I ran MACE-MPA-0 calculations in MACE 0.3.16 for 11 crystals that contain aluminium. The table gives their formation energy, Young's modulus and bulk modulus.

| crystal | structure | formation energy (eV/atom) | Young's modulus (GPa) | bulk modulus (GPa) |
|---|---|---|---|---|
| YSc2AlN4 | P2/m | -1.554 | 311.15 | 193.0 |
| Al3Ga2InN6 | P31m | -0.875 | 245.04 | 167.9 |
| Zr3Al2MoN2 | P3m1 | -0.842 | 180.58 | 137.3 |
| BeAl2O4 | P2_1/m | -3.066 | 177.71 | 156.9 |
| LuTa2AlO8 | P2 | -3.247 | 170.64 | 181.7 |
| YAlRu3Si | P6_3/mmc | -0.525 | 142.38 | 159.0 |
| AlNiCu | I4mm | -0.358 | 103.81 | 144.9 |
| Al4In2As5P | Cm | -0.400 | 79.19 | 70.6 |
| AlGaAu | half-Heusler | -0.323 | 72.73 | 86.5 |
| AlGaAg2Te4 | I-4 | -0.357 | 38.93 | 38.3 |
| AlAuTeSe | P4/nmm | -0.192 | 38.88 | 43.2 |

The formation energy of AlAuTeSe is the highest here, -0.192 eV/atom. The formation energy of LuTa2AlO8 is the lowest, -3.247 eV/atom. Crystals with a higher Young's modulus mostly have a lower formation energy. It is a tendency, not a strict rule. Compare Al3Ga2InN6 with LuTa2AlO8. Al3Ga2InN6 has the higher Young's modulus of the two, 245.04 GPa against 170.64 GPa. Its formation energy is still higher, -0.875 eV/atom against -3.247 eV/atom. Zr3Al2MoN2 has a Young's modulus of 180.58 GPa and BeAl2O4 one of 177.71 GPa, nearly the same. The formation energy is -0.842 eV/atom for Zr3Al2MoN2 but -3.066 eV/atom for BeAl2O4.